Results for crystals that contain tungsten: density of states near the Fermi level and volume per atom

For 9 crystals that contain tungsten, the table gives the density of states near the Fermi level and volume per atom as we calculate them with PBE, using VASP. We add the mean atomic mass from the formula. It is not a result of the calculations.

```
crystal     structure  DOS within 0.2 eV of the Fermi level (states/eV per atom)  mean atomic mass (u)  volume per atom (Å³)
TiV2WN4          Pmm2                                                      0.147                  48.7                 9.349
Nb2WGe6          C222                                                      0.336                  89.5                16.111
VW2Si4Ge2        Fmmm                                                      0.349                  75.1                14.029
Zr2WC3         I4/mmm                                                      0.371                  67.1                12.048
Zr2PtWSi4          Pm                                                      0.398                  84.2                16.627
NbW2Mo2          C2/m                                                      0.465                 130.5                16.340
W2C             P-31m                                                      0.584                 126.6                12.662
HfWN             Cmmm                                                      0.654                 125.4                13.916
NiW3       Cu3Au type                                                      0.800                 152.6                14.884
```

The density of states near the Fermi level ranges from 0.147 states/eV per atom for TiV2WN4 to 0.800 states/eV per atom for NiW3. The mean atomic mass tends to rise with the density of states near the Fermi level: where the density of states near the Fermi level is higher, the mean atomic mass is mostly higher too. Zr2WC3 and Nb2WGe6 go against this tendency: Zr2WC3 has the higher density of states near the Fermi level (0.371 states/eV per atom against 0.336 states/eV per atom), yet its mean atomic mass is lower, 67.1 u against 89.5 u.